**Crystals of space group P-43m: maximum zone-centre phonon frequency without LO shift and lattice parameter a**

For this exercise I calculated the maximum zone-centre phonon frequency without LO shift and lattice parameter a of 7 crystals of space group P-43m with AM05, running VASP 6.6.1, and collected the results in the table below. The mean atomic mass column is taken from the formula, not from the calculations.

| crystal | mean atomic mass (u) | max. phonon at Γ, no LO shift (cm⁻¹) | a (Å) |
|---|---|---|---|
| Si7Sn | 39.41 | 474.26 | 5.5760 |
| In4Sb3P | 106.94 | 270.11 | 6.3774 |
| Al4SbP3 | 40.33 | 402.58 | 5.6473 |
| Be4Te3O | 54.36 | 552.80 | 5.1817 |
| Be4Se3O | 36.12 | 644.20 | 4.8183 |
| Mg3ZnTe4 | 81.09 | 269.10 | 6.3742 |
| Be4S3O | 18.53 | 699.89 | 4.5950 |

Of all entries, Be4S3O has the highest maximum zone-centre phonon frequency without LO shift, at 699.89 cm⁻¹, and Mg3ZnTe4 the lowest, at 269.10 cm⁻¹. Crystals with a larger lattice parameter a mostly have a lower maximum zone-centre phonon frequency without LO shift. Compare In4Sb3P with Mg3ZnTe4: with lattice parameter a values of 6.3774 Å and 6.3742 Å, the lattice parameter a of In4Sb3P is larger. Its maximum zone-centre phonon frequency without LO shift, however, is higher, at 270.11 cm⁻¹ against 269.10 cm⁻¹. I split the table into the 3 crystals that contain oxygen and the remaining ones. Their mean maximum zone-centre phonon frequencies without LO shift are 632.30 cm⁻¹ and 354.01 cm⁻¹. Moving one element down its group gives Be4S3O 699.89 cm⁻¹, Be4Se3O 644.20 cm⁻¹, Be4Te3O 552.80 cm⁻¹. The maximum zone-centre phonon frequency without LO shift decreases throughout.